Here are 6 crystals of space group R3m that contain arsenic with their densities of states near the Fermi level. The values come from r2SCAN+D3(BJ) calculations run in VASP. The geometries used here were relaxed with PBEsol first. The mean atomic mass is simply taken from each formula and isn't part of the calculated results.

```json
[
  {"crystal": "Hg2AsI", "mean atomic mass (u)": 151, "DOS within 0.2 eV of the Fermi level (states/eV per atom)": 0.065},
  {"crystal": "Ga2BiAs", "mean atomic mass (u)": 106, "DOS within 0.2 eV of the Fermi level (states/eV per atom)": 0.071},
  {"crystal": "Hg2AsCl", "mean atomic mass (u)": 128, "DOS within 0.2 eV of the Fermi level (states/eV per atom)": 0.151},
  {"crystal": "GaSbAsP", "mean atomic mass (u)": 74, "DOS within 0.2 eV of the Fermi level (states/eV per atom)": 0.176},
  {"crystal": "GaInAsN", "mean atomic mass (u)": 68, "DOS within 0.2 eV of the Fermi level (states/eV per atom)": 0.340},
  {"crystal": "GaSbAsN", "mean atomic mass (u)": 70, "DOS within 0.2 eV of the Fermi level (states/eV per atom)": 0.413}
]
```

- The density of states near the Fermi level runs from 0.065 states/eV per atom for Hg2AsI up to 0.413 states/eV per atom for GaSbAsN.
- Mean atomic mass and density of states near the Fermi level tend to move in opposite directions here. The crystals with a higher mean atomic mass mostly show a lower density of states near the Fermi level.
- This does not hold for Hg2AsCl and Ga2BiAs, though: the mean atomic mass of Hg2AsCl is higher (128 u compared with 106 u), yet its density of states near the Fermi level is higher than that of Ga2BiAs (0.151 states/eV per atom compared with 0.071 states/eV per atom).